Results for chlorine vacancies: gap between filled and empty levels and maximum atomic spin moment

For 10 chlorine vacancies, the table shows the gap between filled and empty levels and maximum atomic spin moment. These were obtained from PBE calculations in VASP.

| crystal | crystal structure | defect | gap between filled and empty levels (eV) | max. spin moment of an atom (μB) |
|---|---|---|---|---|
| K3Mn2Cl7 | I4/mmm | Cl vacancy (site 3 of 3), cell of 23 atoms | 0.000 | 4.276 |
| CoCl2 | – | Cl vacancy, sheet, cell of 35 atoms | 0.000 | 2.491 |
| Rb2TeCl6 | Fm-3m | Cl vacancy, cell of 35 atoms | 0.589 | 0.354 |
| Rb2CaSnCl6 | R3 | Cl vacancy (site 1 of 2), cell of 29 atoms | 0.760 | 0.328 |
| Au2BrCl | I4_1md | Cl vacancy, −2.4% biaxial strain in the (001) plane, cell of 31 atoms | 0.076 | 0.125 |
| CdCl2 | – | Cl vacancy, sheet, cell of 35 atoms | 0.338 | 0.072 |
| MgCl2 | P4_2/mnm | Cl vacancy, −1% biaxial strain in the (001) plane, cell of 23 atoms | 0.319 | 0.045 |
| Na4BrCl3 | Immm | Cl vacancy (site 1 of 2), −0.75% biaxial strain in the (100) plane, cell of 31 atoms | 0.000 | 0.015 |
| KCl | rock salt | Cl vacancy, cell of 31 atoms | 0.195 | 0.010 |
| Na3ICl2 | P-3m1 | Cl vacancy, cell of 23 atoms | 0.000 | 0.010 |

The gap between filled and empty levels does not follow the maximum atomic spin moment in any clear way in this table.